# Computed values of ionisation energy, electron affinity, surface energy and minimum direct gap, films with (110) faces

This table holds the calculated ionisation energy, electron affinity, surface energy and minimum direct gap of 8 films with (110) faces. The calculations were done in VASP at the r2SCAN level.

| crystal | crystal structure | film | ionisation energy (eV) | electron affinity (eV) | surface energy (J/m²) | minimum direct gap (eV) |
|---|---|---|---|---|---|---|
| Li2ClF(110) | P4/mmm | 7.1 Å | 7.708 | 0.67 | -0.04 | 7.059 |
| LiCl(110) | rock salt | 3.6 Å | 7.370 | 1.32 | 0.30 | 6.049 |
| ZrHfO4(110) | I4_1/a | 7.1 Å | 6.136 | 2.04 | 1.23 | 4.149 |
| GaN(110) | zinc blende | 8.0 Å | 5.909 | 4.03 | 2.05 | 1.997 |
| H4BrN(110) | P-43m | 11.2 Å | 5.858 | 1.46 | 0.21 | 4.398 |
| AlN(110) | zinc blende | 10.8 Å | 5.747 | 2.63 | 2.55 | 3.363 |
| CuBr(110) | zinc blende | 8.1 Å | 5.243 | 3.52 | 0.10 | 1.725 |
| BeSnAs2(110) | I-42d | 15.8 Å | 5.121 | 4.53 | 0.85 | 0.955 |

Of all crystals here, BeSnAs2(110) comes out with the lowest ionisation energy, 5.121 eV. At the other end is Li2ClF(110), with 7.708 eV. In most cases, the crystal with the larger minimum direct gap also has the higher ionisation energy. An exception: H4BrN(110) has a minimum direct gap of 4.398 eV and ZrHfO4(110) one of 4.149 eV, so the minimum direct gap of H4BrN(110) is larger. Even so, the ionisation energy of H4BrN(110) (5.858 eV) is lower than that of ZrHfO4(110) (6.136 eV).